## Calculated entropy at 298 K and transverse speed of sound of crystals that contain mercury

For 10 crystals that contain mercury we ran PBEsol calculations in VASP 6.6.1. The table shows the resulting entropy at 298 K and transverse speed of sound.

| crystal | structure | entropy at 298 K (J/(K·mol of atoms)) | transverse speed of sound (km/s) |
|---|---|---|---|
| Cu2HgI4 | P-42m | 50.5 | 1.3 |
| Ba2Hg | I4/mmm | 59.2 | 1.3 |
| Hg2TeSe | R3m | 51.6 | 1.3 |
| ZnHg3Te4 | P-43m | 50.1 | 1.4 |
| In2HgSe4 | I-4 | 43.6 | 1.6 |
| Cd2HgS3 | P3m1 | 38.8 | 1.7 |
| Zn3HgTe4 | P-43m | 43.9 | 1.8 |
| MgHgS2 | P-4m2 | 34.8 | 1.8 |
| Y2CdHg | P4/mmm | 48.1 | 1.8 |
| BeHgS2 | P-4m2 | 29.1 | 2.3 |

The mean transverse speed of sound is 1.9 km/s for the 3 crystals that contain sulfur and 1.5 km/s for all others. If you compare pairs of crystals, the one with the higher entropy at 298 K mostly has the lower transverse speed of sound. Not every pair follows this. For Zn3HgTe4 the entropy at 298 K is 43.9 J/(K·mol of atoms) and the transverse speed of sound is 1.8 km/s. For Cd2HgS3 they are 38.8 J/(K·mol of atoms) and 1.7 km/s. So the higher entropy at 298 K here comes with the higher transverse speed of sound.